# Shear modulus, minimum direct gap and birefringence of crystals that contain magnesium

The table lists shear modulus, minimum direct gap and birefringence for 9 crystals that contain magnesium, calculated with PBE+D3(BJ) in Quantum ESPRESSO.

| crystal | structure | shear modulus (GPa) | minimum direct gap (eV) | birefringence, extraordinary less ordinary index |
|---|---|---|---|---|
| MgI2 | CdI2 type | 10.6 | 3.751 | -0.1182 |
| MgBr2 | CdI2 type | 11.5 | 4.370 | -0.0968 |
| MgCl2 | R-3m | 12.5 | 5.564 | -0.0802 |
| MgCl2 | CdI2 type | 12.6 | 5.548 | -0.0801 |
| MgCl2 | P-4m2 | 6.7 | 5.020 | -0.0203 |
| Na2MgF4 | I4/mmm | 32.9 | 6.032 | -0.0110 |
| MgO | rock salt | 129.2 | 4.783 | 0.0000 |
| MgB2F8 | P-3m1 | 19.4 | 8.265 | 0.0000 |
| MgO | P6_3/mmc | 62.0 | 3.426 | 0.0087 |

Shear modulus: maximum 129.2 GPa (MgO (rock salt)), minimum 6.7 GPa (MgCl2 (P-4m2)). The table shows a tendency toward a higher birefringence in crystals with a higher shear modulus. Against the tendency: shear modulus 11.5 GPa for MgBr2 and 6.7 GPa for MgCl2 (P-4m2), birefringence -0.0968 and -0.0203. The birefringence of MgBr2 is thus lower despite its higher shear modulus.